For 7 crystals of space group Im-3m that contain scandium, the lattice parameter a, elastic constant C44 and elastic constant C12 were calculated with PET-OMat-S in UPET 0.3.1 and collected in the table below.

```
crystal   a (Å)  C44 (GPa)  C12 (GPa)
Sc4Al3Ru   6.66         98         75
ScZn3Ag4   6.53         34         75
Y3ScAu4    7.12         32         73
Y3ScRh4    6.77         39         71
Y3ScHg4    7.36         36         53
La3ScAg4   7.49         22         44
Y3Mg4Sc    7.50         42         36
```

A higher elastic constant C12 mostly went together with a smaller lattice parameter a. The tendency did not hold for Y3ScAu4 and Y3ScRh4. With a higher elastic constant C12 (73 GPa against 71 GPa), Y3ScAu4 nevertheless had the larger lattice parameter a of the two (7.12 Å against 6.77 Å). The largest lattice parameter a was calculated for Y3Mg4Sc, at 7.50 Å, and the smallest lattice parameter a for ScZn3Ag4, at 6.53 Å.